The table below lists the bulk modulus, Debye temperature and longitudinal speed of sound of 14 crystals that contain germanium, calculated with PBEsol in VASP 6.6.1.

| crystal | bulk modulus (GPa) | elastic Debye temperature (K) | longitudinal speed of sound (km/s) |
|---|---|---|---|
| GeSnS4 (P222_1) | 17 | 197.51 | 3.02 |
| KGeI3 (cubic perovskite) | 21 | 164.39 | 2.97 |
| Ge4TeSe3 (R3m) | 47 | 265.42 | 3.87 |
| Cd2GeSnAsP3 (P1) | 66 | 287.17 | 4.64 |
| Li2CuGe (F-43m) | 68 | 437.79 | 5.17 |
| SiGe7 (P-43m) | 72 | 370.94 | 5.31 |
| SiGe5 (P-3m1) | 73 | 383.60 | 5.41 |
| Si5GeSn2 (Cmm2) | 73 | 387.44 | 5.78 |
| Sr6GeO8 (Fm-3m) | 96 | 447.02 | 5.98 |
| YScSiGeO7 (P1) | 136 | 511.51 | 7.04 |
| Ti2TaGe6 (C222) | 142 | 474.78 | 5.84 |
| ZrHfTiGeO8 (P2) | 188 | 431.08 | 6.66 |
| ZrSiGeSnO8 (I-4m2) | 196 | 595.20 | 7.61 |
| HfSiGe2O8 (Immm) | 230 | 649.84 | 7.58 |

A higher longitudinal speed of sound mostly goes together with a higher bulk modulus in this table. Exceptions exist, such as GeSnS4 compared with KGeI3. The longitudinal speed of sound of GeSnS4 (3.02 km/s) is higher than that of KGeI3 (2.97 km/s), but its bulk modulus (17 GPa) is lower than 21 GPa. Of all entries, ZrSiGeSnO8 has the highest longitudinal speed of sound, at 7.61 km/s, while KGeI3 has the lowest longitudinal speed of sound, at 2.97 km/s.